Below are static permittivity and mean nearest-neighbour distance for 9 crystals that contain sulfur. Every value comes from PBEsol calculations done in the unnamed code.

```json
[
  {"crystal": "Sr2TeS", "structure": "P4/mmm", "static relative permittivity": 18.8, "mean nearest-neighbour distance (Å)": 3.1619},
  {"crystal": "CaMg2S3", "structure": "P-3m1", "static relative permittivity": 14.1, "mean nearest-neighbour distance (Å)": 2.6403},
  {"crystal": "Li8S3O", "structure": "Pm-3m", "static relative permittivity": 10.5, "mean nearest-neighbour distance (Å)": 2.2399},
  {"crystal": "CuAg2C3S3N3", "structure": "Cm", "static relative permittivity": 5.8, "mean nearest-neighbour distance (Å)": 1.5128},
  {"crystal": "YAuS2", "structure": "R-3m", "static relative permittivity": 10.9, "mean nearest-neighbour distance (Å)": 2.3791},
  {"crystal": "Mg2GaAgS4", "structure": "I-42m", "static relative permittivity": 8.0, "mean nearest-neighbour distance (Å)": 2.3516},
  {"crystal": "Al2TeSeS", "structure": "Cc", "static relative permittivity": 8.6, "mean nearest-neighbour distance (Å)": 2.3720},
  {"crystal": "Al3InS6", "structure": "R3", "static relative permittivity": 16.5, "mean nearest-neighbour distance (Å)": 2.3972},
  {"crystal": "LiInS2", "structure": "Pna2_1", "static relative permittivity": 8.0, "mean nearest-neighbour distance (Å)": 2.4291}
]
```

On the whole, static permittivity and mean nearest-neighbour distance rise together. Where the static permittivity is higher, the mean nearest-neighbour distance is mostly larger too. Compared with LiInS2, Li8S3O has a higher static permittivity, 10.5 against 8.0, and nevertheless a smaller mean nearest-neighbour distance, 2.2399 Å against 2.4291 Å.